In this example we consider 20 crystals of four elements. For each of them the formation energy, mean nearest-neighbour distance, density and band gap were calculated at the HSE06 level using the unnamed code, and the results are collected in the following table.

```
crystal,formation energy (eV/atom),mean nearest-neighbour distance (Å),density (g/cm³),band gap (eV)
Mn2GaAgTe4 (I-42m),-0.5582,2.6926,5.20,1.19
Ti4PdPt3Ge4 (P-43m),-0.9713,2.5591,9.38,1.37
Al3NiCuIr (P4mm),-0.7138,2.5296,8.59,0.00
TiPtSiGe (Pmn2_1),-0.6315,2.5173,8.98,0.00
YBi3Se2O4 (Amm2),-1.4939,2.4538,8.58,2.16
ZnCu2GeSe4 (I-42m),-0.4924,2.4128,5.45,0.88
Li2HgSiSe4 (Ama2),-0.8324,2.3826,4.75,2.05
ZrHf2AlN (Cmc2_1),-1.0405,2.3651,9.61,0.00
NiPtSiGe (Pmn2_1),-0.5609,2.3634,10.40,0.00
Ba3SrNb2O9 (P-3m1),-2.9912,2.1593,5.87,4.55
InAu2BS4 (I-4),-0.2613,2.1524,6.78,1.04
ZnCdHgO3 (C2/m),-0.8685,2.0754,8.81,1.64
ZrW2MoN2 (Amm2),-0.3621,2.0550,12.42,0.00
SrCaGe2O6 (Pmma),-2.2589,2.0287,5.75,2.42
Zr2HfTiO8 (Cmm2),-3.4527,2.0172,6.15,4.28
TiZn2SnO6 (R3),-2.0258,1.9569,5.99,4.47
MgMnW2O8 (P2),-2.3046,1.8718,7.06,3.24
Sc2GeSnO7 (Cm),-2.5806,1.8689,4.45,5.42
Zn4Si3GeO12 (R3),-1.9934,1.8263,5.87,5.22
TiGe3N4O2 (P1),-0.9103,1.7877,4.02,4.43
```

- The density ranges from 4.02 g/cm³ for TiGe3N4O2 to 12.42 g/cm³ for ZrW2MoN2.
- When we compare density and band gap, we find that they tend to move in opposite directions: a higher density mostly goes with a smaller band gap.
- The trend does not hold for MgMnW2O8 and ZnCu2GeSe4. Although the density of MgMnW2O8 is higher (7.06 g/cm³ compared with 5.45 g/cm³), its band gap of 3.24 eV is larger than the 0.88 eV of ZnCu2GeSe4.
- It is useful to divide the table into two groups. For the 3 crystals that contain platinum, the mean density is 9.59 g/cm³. For the other crystals it is 6.79 g/cm³.

A word of caution is in order. Calculations like these do not reveal whether all of these crystals can be made, and some are known only on paper.